### Change in volume per atom, density of states near the Fermi level and distance to the site's neighbours for a set of point defects in crystals that contain silicon

For 15 point defects in crystals that contain silicon, we collect here the change in volume per atom, density of states near the Fermi level and distance to the site's neighbours as obtained from PBE calculations carried out in VASP.

| crystal | crystal structure | defect | change in volume (%) | DOS within 0.4 eV of the Fermi level (states/eV per atom) | mean distance to neighbours (Å) |
|---|---|---|---|---|---|
| SrNbRu2Si2 | P4mm | 12.5% Bi | 1.3 | 0.644 | 2.915 |
| TiTaSi2 | Immm | As-doped, +1% biaxial strain in the (010) plane, cell of 32 atoms | 1.1 | 0.518 | 2.900 |
| TiTa2WSi4 | Pmm2 | Mo-doped, cell of 32 atoms | -0.4 | 0.486 | 2.781 |
| HfTiSi4 | F222 | Nb-doped, cell of 36 atoms | 0.1 | 0.326 | 2.769 |
| Ni6Pt2Si7Ge | Pm | 16.7% Al | 5.5 | 0.357 | 2.705 |
| WMoSi2Ge2 | P4mm | Nb-doped, cell of 24 atoms | 0.9 | 0.241 | 2.701 |
| Zr2TiPtSi4 | Pm | 25% Zn | -1.4 | 0.473 | 2.690 |
| HfTi3Si4 | Pm | 25% Ge | 2.0 | 0.404 | 2.660 |
| PdSi | Pnma | 12.5% Ga | 0.7 | 0.268 | 2.650 |
| ScVSi2S2 | P4mm | Cr-doped, cell of 24 atoms | 0.4 | 0.416 | 2.598 |
| Si6GeC | P3m1 | Sb-doped, cell of 32 atoms | 2.5 | 0.119 | 2.569 |
| NiSi | Pnma | 12.5% Fe | -0.5 | 0.312 | 2.484 |
| Ti2Mo2SiC3 | P6_3/mmc | 8.33% Hf | 0.7 | 0.431 | 2.245 |
| Si3GeC2 | Cmc2_1 | P-doped, cell of 24 atoms | 5.7 | 0.184 | 2.243 |
| Si3GeSnC3 | Cm | 8.33% P | 0.0 | 0.108 | 1.868 |

Among these crystals, SrNbRu2Si2 with 12.5% Bi has the highest density of states near the Fermi level, at 0.644 states/eV per atom, while Si3GeSnC3 with 8.33% P has the lowest, at 0.108 states/eV per atom. In most cases, a crystal with a higher density of states near the Fermi level than another also has a larger distance to the site's neighbours.

Among the departures from this tendency is Ti2Mo2SiC3 with 8.33% Hf. Its density of states near the Fermi level of 0.431 states/eV per atom exceeds the 0.241 states/eV per atom of Nb-doped WMoSi2Ge2, whereas its distance to the site's neighbours (2.245 Å) is smaller than the 2.701 Å found for Nb-doped WMoSi2Ge2. The 5 crystals that contain germanium have a mean density of states near the Fermi level of 0.202 states/eV per atom, compared with 0.428 states/eV per atom for the rest.